Below are substitution energy and gap between filled and empty levels for 7 sulfur-doped crystals, as obtained from calculations with PBE+D3(BJ) in GPAW 26.7.0.

| crystal | crystal structure | defect | substitution energy (eV) | gap between filled and empty levels (eV) |
|---|---|---|---|---|
| Ga4TeSe3 | P3m1 | S-doped, cell of 32 atoms | −0.23 | 0.553 |
| Sc2BiSbTe2Se4 | P1 | S-doped, cell of 30 atoms | −0.46 | 0.514 |
| InSe | P6_3/mmc | S-doped, cell of 32 atoms | −0.22 | 0.462 |
| Ga2TeSe | P-6m2 | S-doped, cell of 32 atoms | −0.86 | 0.381 |
| Bi3Sb3Te5Se4 | Cm | S-doped, cell of 30 atoms | −0.06 | 0.073 |
| CdHgI2Br2 | P-4m2 | S-doped, cell of 24 atoms | 1.94 | 0.000 |
| CdI2 | P6_3mc | S-doped, cell of 24 atoms | 1.92 | 0.000 |

The data show a tendency for gap between filled and empty levels to decrease as substitution energy increases: entries with a higher substitution energy mostly have a smaller gap between filled and empty levels. The tendency does not hold for S-doped Ga4TeSe3 compared with S-doped Ga2TeSe. With substitution energy values of −0.23 eV and −0.86 eV, their gaps between filled and empty levels are 0.553 eV and 0.381 eV, so the gap between filled and empty levels of S-doped Ga4TeSe3 is larger. The mean gap between filled and empty levels is 0.380 eV among the 4 crystals that contain tellurium and 0.154 eV among the rest. The defects are neutral, and their energies refer to atoms exchanged with the pure elements.